This table holds calculated transverse speed of sound, Young's modulus and elastic constant C12 for 20 crystals of four elements. The calculations used MACE-MPA-0+D3(BJ) and were run in MACE.

| crystal | transverse speed of sound (km/s) | Young's modulus (GPa) | C12 (GPa) |
|---|---|---|---|
| ZrCdAu6S6 (R3) | 1.28 | 34.58 | 26 |
| Zn2Be3Cd2S7 (R3m) | 2.75 | 78.85 | 52 |
| Sr3HfSnO7 (I4mm) | 3.49 | 196.78 | 56 |
| ScAl2GaN4 (P4mm) | 5.34 | 345.86 | 59 |
| Ba2LaSbO6 (Fm-3m) | 2.93 | 143.47 | 63 |
| GaBSbP (P3m1) | 2.83 | 103.49 | 68 |
| Be2SiGeAs4 (I-4) | 3.09 | 111.52 | 69 |
| Na2TaNbO6 (Fm-3m) | 4.29 | 256.94 | 76 |
| Ba2ZrPdO6 (Fm-3m) | 3.27 | 184.32 | 84 |
| MgZn4Cd3O8 (P3m1) | 2.16 | 74.08 | 92 |
| MgZnIn4O8 (F-43m) | 2.97 | 145.30 | 110 |
| TiPbSeO2 (P4/mmm) | 2.70 | 140.59 | 118 |
| KScTi2O6 (P4/mmm) | 4.15 | 185.87 | 125 |
| Mg2SiSnO6 (R3) | 4.41 | 235.15 | 130 |
| Zn2Ga2CdO6 (R3m) | 2.34 | 91.90 | 132 |
| Zn2Al2CdO6 (R3m) | 2.81 | 115.01 | 133 |
| ScZnInO4 (R3m) | 3.03 | 131.65 | 139 |
| MgZnGe2O6 (R3) | 3.79 | 205.87 | 141 |
| Sc2GaInO6 (P-3m1) | 2.98 | 121.09 | 188 |
| SiGeSn2O8 (I-4) | 3.05 | 160.67 | 208 |

The highest transverse speed of sound in the table belongs to ScAl2GaN4 (5.34 km/s), the lowest to ZrCdAu6S6 (1.28 km/s). Where the Young's modulus is higher, the transverse speed of sound is mostly higher too. An exception to this is Ba2LaSbO6. Its Young's modulus (143.47 GPa) is higher than that of Be2SiGeAs4 (111.52 GPa), yet its transverse speed of sound (2.93 km/s) is lower than the 3.09 km/s of Be2SiGeAs4. Another exception concerns TiPbSeO2 and GaBSbP: TiPbSeO2 has the higher Young's modulus (140.59 GPa against 103.49 GPa), yet its transverse speed of sound of 2.70 km/s is lower than the 2.83 km/s of GaBSbP. Averaged over the 5 crystals that contain cadmium, the transverse speed of sound is 2.27 km/s. For the rest it is 3.49 km/s.